This table covers 7 crystals of space group Amm2. Their density, formation energy and volume per atom come from PBE calculations run in SIESTA.

```
crystal,density (g/cm³),formation energy (eV/atom),volume per atom (Å³)
Sr3Ca3Hg4,6.23,-0.6107,31.622
NbSe2F,4.07,-1.2019,27.544
La3Rh3SnSb2,8.51,-0.9210,23.569
Hf3Ti3Al2Au,8.98,-0.2636,19.099
TiTaGe2,9.21,-0.2642,16.859
Ni2Pt4Ge3,13.74,-0.2384,14.979
CuAgO4,5.99,0.2073,10.884
```

In most pairs, the crystal with the larger volume per atom has the lower formation energy. Compare Sr3Ca3Hg4 with NbSe2F: the volume per atom is 31.622 Å³ against 27.544 Å³, while the formation energy is -0.6107 eV/atom against -1.2019 eV/atom, so Sr3Ca3Hg4 has the higher formation energy despite the larger volume per atom.

PBE usually gives volumes slightly larger than measured, and so densities slightly too low.